# Point defects in crystals that contain potassium: gap between filled and empty levels and maximum atomic spin moment

The table below lists the gap between filled and empty levels and maximum atomic spin moment of 6 point defects in crystals that contain potassium, which we calculate with PW91 in SIESTA 5.4.2. The crystal structures used here are relaxed beforehand with PBEsol.

| crystal | crystal structure | defect | gap between filled and empty levels (eV) | max. spin moment of an atom (μB) |
|---|---|---|---|---|
| K4ZnAs2 | R-3m | K vacancy (10-fold site), cell of 27 atoms | 0.00 | 0.127 |
| KCuO | I4/mmm | Cu vacancy, cell of 35 atoms | 0.00 | 0.178 |
| K3Ta2NbB2O12 | Amm2 | O vacancy (site 4 of 7), cell of 39 atoms | 0.00 | 0.616 |
| K6ZnS4 | P6_3mc | 6.25% As | 0.00 | 0.652 |
| KSrCO3F | P-6m2 | N-doped, cell of 42 atoms | 1.30 | 0.765 |
| K5NaSb2O8 | P2 | 6.25% N | 0.86 | 0.896 |

As a rule, where the gap between filled and empty levels is larger, the maximum atomic spin moment is larger too. The tendency does not hold for N-doped KSrCO3F and K5NaSb2O8 with 6.25% N. With 1.30 eV against 0.86 eV, N-doped KSrCO3F has the larger gap between filled and empty levels, yet its maximum atomic spin moment (0.765 μB) is smaller than that of K5NaSb2O8 with 6.25% N (0.896 μB). For maximum atomic spin moment, the values run between 0.127 μB for the K vacancy in K4ZnAs2 and 0.896 μB for K5NaSb2O8 with 6.25% N.